Calculations with AM05 in ABINIT 10.8.3 supply the volume per atom, minimum direct gap and density of the 11 crystals of two elements gathered in the following table. As for the mean atomic mass, it follows from the formula and involves no calculation.

| crystal | volume per atom (Å³) | mean atomic mass (u) | minimum direct gap (eV) | density (g/cm³) |
|---|---|---|---|---|
| MgH2 (rutile) | 10.2 | 8.77 | 4.4 | 1.43 |
| ScF3 (ReO3 type) | 16.5 | 25.49 | 6.7 | 2.57 |
| NaCl (rock salt) | 23.0 | 29.22 | 5.0 | 2.11 |
| HfO2 (P4_2/nmc) | 10.8 | 70.16 | 4.7 | 10.74 |
| CdS (wurtzite) | 25.0 | 72.23 | 1.2 | 4.80 |
| GaAs (zinc blende) | 22.8 | 72.32 | 0.4 | 5.27 |
| RbBr (rock salt) | 42.4 | 82.69 | 4.3 | 3.24 |
| CsBr (rock salt) | 49.3 | 106.41 | 4.4 | 3.58 |
| PbS (rock salt) | 26.0 | 119.63 | 0.3 | 7.65 |
| TlCl (rock salt) | 33.3 | 119.91 | 2.4 | 5.98 |
| PbSe (rock salt) | 28.7 | 143.09 | 0.3 | 8.27 |

Across the table, the density is highest for HfO2 (10.74 g/cm³) and lowest for MgH2 (1.43 g/cm³). A higher density is, for the most part, accompanied by a higher mean atomic mass. One exception is HfO2: its density is higher than that of CsBr (10.74 g/cm³ against 3.58 g/cm³), yet its mean atomic mass, 70.16 u, is lower than that of CsBr, 106.41 u. The lower density of CsBr compared with HfO2 comes from its larger volume per atom, 49.3 Å³ against 10.8 Å³, which more than offsets its heavier atoms.